## Computed minimum direct gap, effective hole mass and effective electron mass for crystals that contain germanium

Calculated values of the minimum direct gap, effective hole mass and effective electron mass are reported for 18 crystals that contain germanium. SIESTA was used throughout, with LDA as the method. The crystal structures had been relaxed beforehand with rev-vdW-DF2.

```
crystal     structure  minimum direct gap (eV)  hole mass (mₑ)  electron mass (mₑ)
GeBiSbTe4         R3m                     0.38            0.06                 0.1
ScGe2SbTe5       P3m1                     0.40            0.12                 0.4
GeBiSbTe4      P2_1/m                     0.40            0.07                 0.1
Y2GeSb2Te7       P3m1                     0.59            0.34                 0.4
Ge4TeSe2S          Pm                     0.62            0.30                 0.3
Ge4Se3S            Pm                     0.75            0.50                 0.2
Ge3SnSe4           Pm                     0.79            0.39                 0.2
ScGe2SbS5        P3m1                     0.83            1.29                 0.8
Ga2Ge2O5        P-3m1                     0.92            1.04                 1.0
Ge3SnSe2S2         Pm                     0.95            0.54                 0.3
GeSnPI         Pmn2_1                     0.95            0.67                 0.3
Ge2SeS         P2_1/m                     1.03            0.45                 0.2
ZrGeO3           I4/m                     1.82            1.58                 0.4
GeSnO2           P4mm                     1.88            1.07                 0.3
MgGeSn2O4          Cm                     1.90            1.53                 0.4
MgGeO2             Cm                     1.93            1.75                 0.9
GeSnO2         Cmc2_1                     2.05            0.98                 0.4
ZnGeO2         Cmc2_1                     2.07            0.68                 0.3
```

The minimum direct gap ranges from 0.38 eV for GeBiSbTe4 (R3m) to 2.07 eV for ZnGeO2. On the whole, crystals with a larger effective hole mass are found to have a larger minimum direct gap. A deviation is observed for ZrGeO3 compared with ZnGeO2. Its effective hole mass is larger (1.58 mₑ against 0.68 mₑ), but its minimum direct gap (1.82 eV) is smaller than that of ZnGeO2 (2.07 eV). A similar effective hole mass does not imply a similar minimum direct gap, as shown by GeSnPI (0.67 mₑ, 0.95 eV) and ZnGeO2 (0.68 mₑ, 2.07 eV). For the 7 crystals that contain oxygen, the minimum direct gap averages 1.80 eV, against 0.70 eV for all other entries.